## On the minimum direct gaps of crystals of three elements

For 9 crystals of three elements, the minimum direct gaps were computed with FLEUR MaX-R8.1 using WC. The values are collected in the table below. For the structures themselves, a prior relaxation with PBE was used. Unlike the other columns, the mean atomic mass requires no calculation, since it is fixed by the formula.

| crystal | mean atomic mass (u) | minimum direct gap (eV) |
|---|---|---|
| PbIBr (P4/nmm) | 138.0 | 1.76 |
| Mg2AsI (R3m) | 62.6 | 0.64 |
| YInO3 (R32) | 50.3 | 2.62 |
| Sc3InN4 (P4/mmm) | 38.2 | 0.30 |
| KCaCl3 (cubic perovskite) | 37.1 | 5.03 |
| MgZn2O3 (Imm2) | 33.8 | 1.34 |
| TiGeO4 (F-43m) | 30.7 | 4.28 |
| ZrSi3O8 (P2/m) | 25.3 | 1.27 |
| ScAlN2 (P-6m2) | 25.0 | 1.63 |

At the upper end of the minimum direct gap values stands KCaCl3 with 5.03 eV. The lower end is held by Sc3InN4, with 0.30 eV. Across these crystals, mean atomic mass and minimum direct gap appear to vary independently of one another.